This file holds volume per atom and density for 12 crystals of two elements. The values come from r2SCAN calculations run in VASP.

```
crystal    structure  volume per atom (Å³)  density (g/cm³)
MgAu3       P6_3/mmc                 17.30            14.76
WC            P6_3mc                 12.64            12.86
BiO2        fluorite                 13.55             9.84
HgTe       NiAs type                 28.86             9.44
K2Pb7          P-3m1                 35.01             8.05
TeSe3           Cmmm                 24.78             6.11
LaAs       rock salt                 29.75             5.97
ZrSe2       P4_2/nmc                 24.15             5.71
GeC               Pm                 12.53             5.61
TiV2     cubic Laves                 14.87             5.57
AlSe          I4/mmm                 20.08             4.38
Cs2Se           Fdd2                 48.35             3.95
```

The volume per atom does not follow the density in any clear way in these data. The density follows from two numbers: the mean atomic mass and the volume per atom. Divide the mass in u by the volume in Å³. Then multiply by 1.6605 to get g/cm³.

The density is highest for MgAu3 and lowest for Cs2Se. The values are 14.76 g/cm³ and 3.95 g/cm³. 4 crystals in the table contain selenium. Their mean density is 5.04 g/cm³, against 9.01 g/cm³ for the rest.